For 8 crystals of space group I4mm I computed the electron–phonon coupling constant and density of states near the Fermi level with r2SCAN in the unnamed plane-wave code. The table gives the results.

| crystal | electron–phonon coupling λ | DOS within 0.2 eV of the Fermi level (states/eV per atom) |
|---|---|---|
| TaNbMo | 0.539 | 0.884 |
| BaAl3Cu | 0.495 | 0.420 |
| BaGa3Cu | 0.617 | 0.390 |
| SrRhGe3 | 0.449 | 0.341 |
| SrNiGe3 | 0.416 | 0.326 |
| SnSb | 0.417 | 0.302 |
| SnAs | 0.393 | 0.248 |
| SrMg2InSn | 0.206 | 0.234 |

Of all entries, TaNbMo shows the highest density of states near the Fermi level, at 0.884 states/eV per atom, while the lowest density of states near the Fermi level belongs to SrMg2InSn, at 0.234 states/eV per atom. As a tendency, I see a larger electron–phonon coupling constant in the crystals whose density of states near the Fermi level is higher. One exception is TaNbMo: its density of states near the Fermi level is higher than that of BaGa3Cu (0.884 states/eV per atom against 0.390 states/eV per atom), yet its electron–phonon coupling constant is smaller (0.539 against 0.617).